# Band gap, density and volume per atom calculated for crystals that contain oxygen

For 7 crystals that contain oxygen, the band gap, density and volume per atom were computed at the AM05 level with VASP. The results are collected in the table. The mean atomic mass given in the table is derived from the formula, not from the calculations.

| crystal | structure | band gap (eV) | density (g/cm³) | mean atomic mass (u) | volume per atom (Å³) |
|---|---|---|---|---|---|
| AlInO3 | cubic perovskite | 0.0 | 6.323 | 38 | 9.969 |
| SrTi2SnO6 | P4/mmm | 1.5 | 5.554 | 40 | 11.901 |
| SrMgO2 | P4/mmm | 1.9 | 4.281 | 36 | 13.955 |
| HfTiO4 | Pmc2_1 | 2.7 | 4.364 | 48 | 18.416 |
| MgTiO3 | P4mm | 2.9 | 3.202 | 24 | 12.463 |
| Li2HfMoO6 | R3 | 3.2 | 5.652 | 38 | 11.292 |
| Zr3HfO8 | Pm-3m | 3.4 | 7.457 | 48 | 10.767 |

The largest band gap in the table is found for Zr3HfO8 (3.4 eV), the smallest for AlInO3 (0.0 eV). The values in the table give no indication of a clear link between the mean atomic mass and the band gap.